Densities of states near the Fermi level of crystals that contain copper

The 11 crystals that contain copper in the table come with their densities of states near the Fermi level. These are LAK results from VASP. All calculations start from structures relaxed with PBEsol. The mean atomic mass follows directly from each formula.

```
crystal            DOS within 0.2 eV of the Fermi level (states/eV per atom)  mean atomic mass (u)
CuAuSn2 (Pmma)                                                          0.32                   124
InCuAgIr (Pmmm)                                                         0.25                   120
CuAgSn2 (Pmm2)                                                          0.33                   102
TiNiCuW (P4mm)                                                          0.54                    88
CuMo (P4/nmm)                                                           0.51                    80
TaCuS3 (Amm2)                                                           0.33                    68
AlNiCuRh (P4mm)                                                         0.64                    63
Mg6CuAu (P4/mmm)                                                        0.32                    51
Al2CoCu2 (R3m)                                                          0.35                    48
Al2NiCu2 (R3m)                                                          0.45                    48
Na2NbCuO4 (P-6m2)                                                       0.20                    33
```

We see no clear pattern between density of states near the Fermi level and mean atomic mass in this set. Among the entries, 3 contain nickel. Their density of states near the Fermi level averages 0.54 states/eV per atom, while the other crystals average 0.33 states/eV per atom.